Using SIESTA, the lattice parameter c and density of states near the Fermi level of 10 crystals of space group Pmc2_1 were calculated with PBEsol. The results are set out in the table below.

```
crystal,c (Å),DOS within 0.2 eV of the Fermi level (states/eV per atom)
TiPdSi2,6.56,0.444
Pt2SiGe,5.68,0.235
NiPtGe2,5.55,0.283
Co2SiGe,5.38,0.739
NiPdSi2,5.36,0.279
CoNiGe2,5.32,0.397
Ni2SiGe,5.23,0.271
CoNiSi2,5.21,0.337
VNi2Si,4.50,0.878
WSiC2,4.42,0.302
```

There is no obvious connection here between lattice parameter c and density of states near the Fermi level. A similar lattice parameter c does not mean a similar density of states near the Fermi level. For Co2SiGe the values are 5.38 Å and 0.739 states/eV per atom, for NiPdSi2 they are 5.36 Å and 0.279 states/eV per atom. No crystal in the table exceeds VNi2Si in density of states near the Fermi level, which reaches 0.878 states/eV per atom there, and none falls below Pt2SiGe, at 0.235 states/eV per atom.